### Crystals of space group Cm that contain boron: mean nearest-neighbour distance and density

The table below holds 6 crystals of space group Cm that contain boron. Its columns give the mean nearest-neighbour distance and density. The values come from calculations with PBEsol in VASP.

\begin{tabular}{lrr}
\hline
crystal & mean nearest-neighbour distance (Å) & density (g/cm³) \\
\hline
Al5BP3N3 & 1.948 & 2.8 \\
AlB3As2N2 & 1.768 & 4.5 \\
GeB4 & 1.782 & 3.9 \\
Ga5BP3N3 & 1.965 & 4.8 \\
In5BP3N3 & 2.099 & 5.5 \\
NiPd7B4 & 2.054 & 9.7 \\
\hline
\end{tabular}

Of all crystals in the table, In5BP3N3 has the largest mean nearest-neighbour distance, at 2.099 Å. The smallest mean nearest-neighbour distance belongs to AlB3As2N2, at 1.768 Å. A larger mean nearest-neighbour distance usually means a higher density in this table. The link is a tendency, not an exact one. An exception appears with Al5BP3N3 and AlB3As2N2. Of the two, Al5BP3N3 has the larger mean nearest-neighbour distance: 1.948 Å versus 1.768 Å. Its density, however, is lower: 2.8 g/cm³ versus 4.5 g/cm³. Down one group, in the series Al5BP3N3 1.948 Å, Ga5BP3N3 1.965 Å, In5BP3N3 2.099 Å, the mean nearest-neighbour distance increases steadily.